### Scandium-doped crystals: maximum atomic spin moment and maximum gap near the Fermi level

The table lists maximum atomic spin moment and maximum gap near the Fermi level for 17 scandium-doped crystals, calculated with PBEsol in VASP.

| crystal | crystal structure | defect | max. spin moment of an atom (μB) | max. gap near the Fermi level (eV) |
|---|---|---|---|---|
| ZrHfO4 | I-4m2 | Sc-doped, cell of 30 atoms | 0.080 | 4.0 |
| LiTaO3 | R3c | Sc-doped, cell of 70 atoms | 0.315 | 3.6 |
| SrHfC3N6 | R3 | Sc-doped, cell of 44 atoms | 0.212 | 3.1 |
| CaMoO4 | I4_1/a | Sc-doped, cell of 48 atoms | 0.276 | 3.1 |
| CaH2CClO3 | C2/m | Sc-doped, cell of 32 atoms | 0.129 | 3.0 |
| HfTiO4 | Pmc2_1 | Sc-doped, cell of 24 atoms | 0.160 | 3.0 |
| MgTiB2O6 | R-3 | Sc-doped, cell of 40 atoms | 0.057 | 2.8 |
| ZrTiO4 | I-4m2 | Sc-doped, −1% biaxial strain in the (001) plane, cell of 30 atoms | 0.175 | 2.6 |
| SrO2 | Cmcm | Sc-doped, cell of 48 atoms | 0.512 | 2.1 |
| ZrMnF6 | Fm-3m | Sc-doped, cell of 32 atoms | 4.485 | 2.0 |
| BaH2 | Pnma | Sc-doped, cell of 24 atoms | 0.086 | 1.9 |
| CeZr3O8 | Amm2 | Sc-doped, cell of 24 atoms | 0.181 | 1.8 |
| Zr3Ge3N8 | R3 | Sc-doped, cell of 28 atoms | 0.305 | 1.8 |
| CuCrO2 | C2/m | Sc-doped, cell of 32 atoms | 2.686 | 1.2 |
| CaPdF6 | R-3 | Sc-doped, cell of 32 atoms | 0.210 | 1.1 |
| AlFeBi2O6 | R3 | Sc-doped, cell of 40 atoms | 3.944 | 0.8 |
| SnSO | P2_13 | Sc-doped, cell of 24 atoms | 0.066 | 0.6 |

No consistent trend links maximum atomic spin moment and maximum gap near the Fermi level in these data. Although Sc-doped SrHfC3N6 and Sc-doped CaPdF6 almost match in maximum atomic spin moment, at 0.212 μB and 0.210 μB, their maximum gaps near the Fermi level differ clearly, at 3.1 eV and 1.1 eV.